Calculated maximum zone-centre phonon frequency without LO shift, Poisson's ratio and elastic constant C13: crystals that contain hafnium

The maximum zone-centre phonon frequency without LO shift, Poisson's ratio and elastic constant C13 in the following table are calculated values. They were obtained with rev-vdW-DF2 in CP2K for 6 crystals that contain hafnium.

```
crystal	structure	max. phonon at Γ, no LO shift (cm⁻¹)	Poisson's ratio	C13 (GPa)
HfNbCN	P4/mmm	577.5	0.2377	120.8
HfMoS4	P-6m2	424.6	0.2938	12.1
HfSnS4	P-3m1	344.0	0.2373	13.4
HfSeS	P-3m1	314.0	0.2178	9.5
Hf2Se3S	P3m1	301.1	0.2232	10.6
HfTaSe4	P-6m2	245.4	0.2595	10.3
```

If you compare the elastic constant C13 and the maximum zone-centre phonon frequency without LO shift column, you will see that a higher elastic constant C13 mostly goes with a higher maximum zone-centre phonon frequency without LO shift. HfSnS4 and HfMoS4 go against this tendency. The elastic constant C13 is 13.4 GPa for HfSnS4 and 12.1 GPa for HfMoS4, so it is higher for HfSnS4, but the maximum zone-centre phonon frequency without LO shift of HfSnS4 is lower: 344.0 cm⁻¹ compared with 424.6 cm⁻¹. Of all crystals in the table, HfNbCN has the highest elastic constant C13 (120.8 GPa), and HfSeS has the lowest elastic constant C13 (9.5 GPa). On average, the elastic constant C13 is 10.1 GPa for the 3 crystals that contain selenium. For the remaining crystals it is 48.8 GPa.